**Crystals of space group R3 that contain oxygen: calculated elastic constant C11 and mean nearest-neighbour distance**

Calculations with MACE-MPA-0, run in MACE 0.3.16, gave the elastic constant C11 and mean nearest-neighbour distance of 8 crystals of space group R3 that contain oxygen, which are listed in the table.

```
crystal,C11 (GPa),mean nearest-neighbour distance (Å)
TiAl3O6,408,1.89
Hf2InCuO6,257,2.07
TiFe2BiO6,200,2.01
ScGa3O6,317,1.96
ScIn3O6,266,2.13
KLiNbBiO6,116,2.09
Sc2Ga3In3O12,279,2.02
ScAl3O6,393,1.90
```

On the whole, the mean nearest-neighbour distance was smaller where the elastic constant C11 was higher, although the tendency was not strict. ScIn3O6 did not follow this tendency. Its elastic constant C11 was higher than that of TiFe2BiO6 (266 GPa against 200 GPa), yet its mean nearest-neighbour distance was larger, at 2.13 Å against 2.01 Å.